## Table: maximum atomic spin moment, gap between filled and empty levels and defect formation energy of point defects in crystals that contain nitrogen

For 13 point defects in crystals that contain nitrogen, we calculated the maximum atomic spin moment, gap between filled and empty levels and defect formation energy with PBE, using VASP 6.6.1. The results are collected in the following table.

| crystal | crystal structure | defect | max. spin moment of an atom (μB) | gap between filled and empty levels (eV) | defect formation energy (eV) |
|---|---|---|---|---|---|
| Al6GaBN8 | P-42m | Al vacancy (site 3 of 3), cell of 31 atoms | 0.3 | 0.495 | 6.33 |
| GaAlN2 | P-4m2 | Ga vacancy, cell of 31 atoms | 0.4 | 0.420 | 6.99 |
| Y2Al2GaInN6 | P1 | N vacancy (site 1 of 6), cell of 35 atoms | 0.1 | 0.198 | 3.48 |
| Mg2SiSnN4 | I-4 | Si vacancy, cell of 39 atoms | 0.5 | 0.184 | 11.26 |
| Zn2SiGeN4 | Pc | N vacancy (site 2 of 4), cell of 31 atoms | 0.1 | 0.167 | 3.71 |
| Al5GaN6 | Cm | N vacancy (site 6 of 6), cell of 35 atoms | 0.2 | 0.141 | 5.18 |
| Si5GeN8 | Pm | Si vacancy (site 2 of 5), cell of 27 atoms | 0.6 | 0.000 | 11.23 |
| AlN | P6_3/mmc | N vacancy, cell of 47 atoms | 0.0 | 0.000 | 2.85 |
| LiH2N | I-4 | Li vacancy (4-fold site), cell of 31 atoms | 0.2 | 0.000 | 3.55 |
| Al2PN | R3m | P vacancy, +0.75% biaxial strain in the (0001) plane, cell of 27 atoms | 0.1 | 0.000 | 1.59 |
| B4P3N | Pmm2 | B interstitial, cell of 33 atoms | 0.2 | 0.000 | 1.11 |
| Mg2SiGeN4 | Pc | Mg-on-Ge antisite, cell of 32 atoms | 0.2 | 0.000 | 2.94 |
| AlGaIn2N4 | I-4 | N interstitial, cell of 33 atoms | 0.3 | 0.000 | 4.12 |

In most cases, the crystal with the larger maximum atomic spin moment also has the higher defect formation energy. This does not hold for the B interstitial in B4P3N and the N vacancy in Y2Al2GaInN6. The maximum atomic spin moment of the B interstitial in B4P3N is larger (0.2 μB against 0.1 μB), but its defect formation energy of 1.11 eV is lower than the 3.48 eV of the N vacancy in Y2Al2GaInN6. These are neutral defects. Their energies are calculated for atoms exchanged with the pure elements.